The values below were calculated, not measured. They cover shear modulus, elastic constant C13, elastic constant C44 and volume per atom for 10 crystals of space group I-4 that contain sulfur and were obtained with MACE-MPA-0 in MACE.

\begin{tabular}{lrrrr}
\hline
crystal & shear modulus (GPa) & C13 (GPa) & C44 (GPa) & volume per atom (Å³) \\
\hline
AlAg2BS4 & 22.60 & 60 & 24.8 & 19.0 \\
Al2CuAgS4 & 22.58 & 58 & 31.6 & 20.2 \\
Sc2CuAgS4 & 10.22 & 57 & 14.5 & 23.0 \\
CdCuAgSiS4 & 19.76 & 50 & 25.3 & 21.2 \\
AlAgSiS4 & 17.73 & 36 & 22.3 & 22.4 \\
LiCdAgSiS4 & 17.39 & 35 & 21.5 & 22.0 \\
In2CdS4 & 16.96 & 26 & 26.8 & 27.0 \\
SiGeS4 & 15.54 & 21 & 22.1 & 24.3 \\
BeSO4 & 31.97 & 21 & 33.0 & 12.4 \\
HfWS4 & 7.80 & 16 & 7.9 & 26.0 \\
\hline
\end{tabular}

At the top of the range in volume per atom stood In2CdS4 with 27.0 Å³, and at the bottom BeSO4 with 12.4 Å³. A tendency showed between volume per atom and shear modulus: as one rose, the other mostly fell. Against this tendency, In2CdS4 had a larger volume per atom than Sc2CuAgS4 (27.0 Å³ and 23.0 Å³) but a higher shear modulus (16.96 GPa and 10.22 GPa).